The table below lists the defect formation energy and maximum gap near the Fermi level of 11 point defects in crystals that contain indium. All values were calculated with r2SCAN in GPAW.

| crystal | crystal structure | defect | defect formation energy (eV) | max. gap near the Fermi level (eV) |
|---|---|---|---|---|
| AlIn5N6 | P3m1 | Al-on-In antisite (site 4 of 5), cell of 36 atoms | -2.8 | 0.3 |
| GaInAs2 | P-4m2 | In-on-Ga antisite, cell of 32 atoms | 0.1 | 0.4 |
| InBi2SbTe6 | – | Te vacancy (next to 2 Bi and 1 In), sheet, cell of 19 atoms | 1.4 | 0.5 |
| In6SbAsP4 | C222 | In vacancy (next to 4 P), cell of 23 atoms | 4.4 | 0.5 |
| In2AsP | R3m | As-on-P antisite, cell of 28 atoms | 0.0 | 0.5 |
| AlIn2As3 | I-4m2 | In vacancy, cell of 29 atoms | 4.0 | 0.8 |
| Al2GaInSb4 | I-42m | Ga-on-Al antisite, cell of 32 atoms | 0.1 | 0.9 |
| AlIn2N3 | Cm | Cu interstitial, cell of 37 atoms | 3.9 | 0.9 |
| In2Ge2O7 | Fd-3m | Ge vacancy, cell of 43 atoms | 12.1 | 1.0 |
| AlInS3 | R3c | H interstitial, cell of 31 atoms | 1.8 | 2.2 |
| Al3InO6 | R3 | O vacancy (4-fold site), cell of 39 atoms | 5.1 | 3.2 |

The maximum gap near the Fermi level runs from 0.3 eV for the Al-on-In antisite in AlIn5N6 up to 3.2 eV for the O vacancy in Al3InO6. As a general tendency, the maximum gap near the Fermi level is larger where the defect formation energy is higher. The trend is not followed by the In vacancy in In6SbAsP4 and the Ga-on-Al antisite in Al2GaInSb4. The defect formation energy of the In vacancy in In6SbAsP4 is higher (4.4 eV, against 0.1 eV for the Ga-on-Al antisite in Al2GaInSb4), while the maximum gap near the Fermi level of the In vacancy in In6SbAsP4, at 0.5 eV, is smaller than the 0.9 eV of the Ga-on-Al antisite in Al2GaInSb4. On average, the maximum gap near the Fermi level is 1.4 eV for the 6 crystals that contain aluminium and 0.6 eV for the remaining ones. The defects are neutral. Their energies assume that atoms are exchanged with the pure elements.